# Crystals that contain indium: computed volume per atom, density of states near the Fermi level and density

For 17 crystals that contain indium we compute the volume per atom, density of states near the Fermi level and density with LDA in Quantum ESPRESSO. The table gives the values.

```
crystal,structure,volume per atom (Å³),DOS within 0.2 eV of the Fermi level (states/eV per atom),density (g/cm³)
Sc3InB,Pm-3m,19.228,0.966,4.499
AlIn2P3,P-3m1,18.435,0.449,5.248
InP,WC type,20.491,0.474,5.907
Ti3InC,Pm-3m,14.386,0.668,6.243
InBSbN,P3m1,16.608,0.125,6.534
Li2InRh,F-43m,14.485,0.341,6.638
In2Te3,R-3m,28.715,0.287,7.083
ZrInCu2,Heusler,15.393,0.318,8.985
ZrInNi2,Heusler,14.644,0.778,9.168
InNi3N,Pm-3m,10.806,0.369,9.371
GaInCo4,P-6m2,11.917,1.671,9.761
In2AgAu,Cmmm,19.899,0.286,11.150
In2Pt,antifluorite,20.881,0.369,11.259
GaInPd4,P-6m2,14.944,0.286,11.301
YInAu2,Heusler,19.741,0.399,12.568
ZrInAu2,Heusler,18.428,0.337,13.516
InCuPt2,P4/mmm,14.735,0.243,16.017
```

In2Te3 has the largest volume per atom in the table (28.715 Å³), and InNi3N has the smallest volume per atom (10.806 Å³). Comparing the volume per atom with the density of states near the Fermi level, we see no consistent pattern.